**Calculated distance to the site's neighbours, substitution energy and change in volume per atom of point defects in crystals that contain silicon**

The table below lists the distance to the site's neighbours, substitution energy and change in volume per atom of 14 point defects in crystals that contain silicon, all of which were calculated with MACE-MPA-0 in MACE.

| crystal | crystal structure | defect | mean distance to neighbours (Å) | substitution energy (eV) | change in volume (%) |
|---|---|---|---|---|---|
| HfSiO4 | Cmmm | Ag-doped, cell of 24 atoms | 2.167 | 8.3 | 6.059 |
| Si3GeSn2N8 | Pm | Sb-doped, cell of 28 atoms | 2.003 | 4.0 | 4.329 |
| Si3N4 | I-43d | Ge-doped, cell of 28 atoms | 1.851 | 2.5 | 1.513 |
| MgSiN2 | Pna2_1 | C-doped, cell of 32 atoms | 1.825 | 3.2 | 0.907 |
| CoNiSi4 | P4/nmm | As-doped, cell of 48 atoms | 2.363 | 0.9 | 0.465 |
| Si5Sn | P3m1 | Bi-doped, cell of 24 atoms | 2.670 | 0.8 | 0.231 |
| Si7Ge | R3m | Ga-doped, +1% biaxial strain in the (0001) plane, cell of 32 atoms | 2.381 | 0.3 | 0.174 |
| Si3Ge2Sn | P3m1 | Sb-doped, cell of 24 atoms | 2.629 | 0.3 | 0.110 |
| ZnSiN2 | I-42d | Li-doped, cell of 32 atoms | 2.072 | -0.4 | -0.621 |
| Si5Ge3Sn6 | Cm | Al-doped, cell of 28 atoms | 2.655 | 0.2 | -1.091 |
| Si3Ge | Imm2 | P-doped, cell of 32 atoms | 2.384 | -0.1 | -1.125 |
| CdSiAs2 | I-42d | Zn-doped, cell of 32 atoms | 2.533 | -0.2 | -1.173 |
| CaSiO3 | P-1 | B-doped, cell of 30 atoms | 1.501 | 3.3 | -2.427 |
| HfSiSn2O8 | C2/m | Al-doped, cell of 36 atoms | 1.966 | -2.6 | -2.490 |

The change in volume per atom and the substitution energy appear to be linked, since a larger change in volume per atom generally comes with a higher substitution energy in this set. An example that breaks the trend is Ga-doped Si7Ge, whose change in volume per atom of 0.174 % is larger than the -2.427 % of B-doped CaSiO3, but whose substitution energy of 0.3 eV is lower than the 3.3 eV of B-doped CaSiO3. At 6.059 %, the change in volume per atom of Ag-doped HfSiO4 is the largest in the table, whereas Al-doped HfSiSn2O8 has the smallest change in volume per atom, with -2.490 %.

The defects are taken to be neutral, and their energies are given for atoms exchanged with the pure elements.